### The change in volume per atom, density of states near the Fermi level and distance to the site's neighbours of point defects in crystals that contain iridium

For 9 point defects in crystals that contain iridium, the table gives the change in volume per atom, density of states near the Fermi level and distance to the site's neighbours as calculated with r2SCAN. The calculations were run in the unnamed code.

```
crystal   crystal structure                                           defect  change in volume (%)  DOS within 0.4 eV of the Fermi level (states/eV per atom)  mean distance to neighbours (Å)
AlIr              CsCl type                                         12.5% Pb                  5.69                                                      0.548                           2.7110
ThIrSi3                I4mm  16.7% Ga, −2% biaxial strain in the (001) plane                  1.36                                                      0.358                           2.5783
TiIrO4                 Cmmm                        F-doped, cell of 24 atoms                  1.07                                                      0.306                           2.0923
Nb3Ir                 Pm-3n                                           25% Pt                  0.39                                                      0.776                           2.8995
Al3Ir              P6_3/mmc                                         12.5% Pt                  0.30                                                      0.215                           2.6927
Ir                      fcc                       As-doped, cell of 36 atoms                  0.27                                                      0.916                           2.7374
VIr                  P4/mmm                       Pt-doped, cell of 32 atoms                  0.19                                                      0.978                           2.7133
ThIr2           cubic Laves                       Lu-doped, cell of 24 atoms                 -0.76                                                      0.787                           3.1730
La8Pt5Ir                I-4                                         12.5% Hf                 -3.07                                                      0.755                           2.7771
```

Across most of the table, the crystals with a higher density of states near the Fermi level are also the ones with a larger distance to the site's neighbours. This does not hold for Pt-doped VIr and Nb3Ir with 25% Pt. Although Pt-doped VIr has the higher density of states near the Fermi level of the two (0.978 states/eV per atom against 0.776 states/eV per atom), its distance to the site's neighbours is smaller, at 2.7133 Å against 2.8995 Å. The largest distance to the site's neighbours in the table belongs to Lu-doped ThIr2 (3.1730 Å), and the smallest to F-doped TiIrO4 (2.0923 Å).